## Lattice parameter a and density for crystals with the Heusler structure: calculated values

For 14 crystals with the Heusler structure, we calculated lattice parameter a and density with PET-OMat-S as implemented in UPET, and the results are collected below. The mean atomic mass in the table is not a calculated result: it follows directly from the chemical formula.

| crystal | mean atomic mass (u) | a (Å) | density (g/cm³) |
|---|---|---|---|
| LiSnPb2 | 135 | 7.620 | 8.107 |
| MnAg2Sn | 97 | 6.688 | 8.644 |
| Lu2NiIr | 150 | 6.651 | 13.565 |
| LiTa2Mo | 116 | 6.402 | 11.767 |
| Cu2AgSn | 88 | 6.365 | 9.108 |
| Mg2PdPt | 88 | 6.355 | 9.062 |
| LiPd2Sn | 85 | 6.350 | 8.782 |
| ZrCo2Sn | 82 | 6.297 | 8.721 |
| Al2AgPd | 67 | 6.263 | 7.251 |
| LiMgPd2 | 61 | 6.195 | 6.820 |
| HfV2Si | 77 | 6.184 | 8.665 |
| Mn2CoRh | 68 | 5.903 | 8.773 |
| LiCu2Ge | 52 | 5.891 | 6.714 |
| Al2NiCu | 44 | 5.851 | 5.844 |

- If you compare crystals two at a time, the one with the higher mean atomic mass mostly also has the higher density.
- The tendency does not hold for LiSnPb2 and LiPd2Sn. The mean atomic mass is 135 u for LiSnPb2 and 85 u for LiPd2Sn, while the density is 8.107 g/cm³ and 8.782 g/cm³ respectively, so the density of LiSnPb2 is lower.
- Although the atoms of LiSnPb2 are heavier than those of LiPd2Sn, LiSnPb2 is the less dense of the two. This comes down to volume per atom: 27.7 Å³ for LiSnPb2 against 16.0 Å³ for LiPd2Sn.
- The 3 crystals that contain copper have a mean density of 7.222 g/cm³, and the others one of 9.105 g/cm³.